## Computed values for crystals with the half-Heusler structure: band gaps

For 10 crystals with the half-Heusler structure, the band gaps were calculated with G0W0@PBEsol, using VASP, and are collected in the table below. The structures used here come from an earlier relaxation with PBEsol. The mean atomic mass in the table is fixed by the formula of each crystal, so no calculation is needed for it.

```
crystal,mean atomic mass (u),band gap (eV)
ScPdSb,91.05,0.446
ScNiBi,104.21,0.475
YNiBi,118.86,0.650
HfPdSi,104.33,1.019
ZrPdSi,75.24,1.049
LiZnP,34.43,1.773
LiMgAs,35.39,1.994
LiMgP,20.74,2.357
NaLiSe,36.30,4.087
NaLiO,15.31,5.106
```

The band gap ranges from 0.446 eV for ScPdSb to 5.106 eV for NaLiO. The band gap mostly runs against the mean atomic mass: crystals with a higher mean atomic mass generally show a smaller band gap. The trend does not hold for YNiBi and ScPdSb. Although YNiBi has the higher mean atomic mass, 118.86 u compared with 91.05 u, its band gap of 0.650 eV is larger than that of ScPdSb, 0.446 eV. Averaged over the 5 crystals that contain lithium, the band gap comes to 3.063 eV, compared with 0.728 eV for the rest.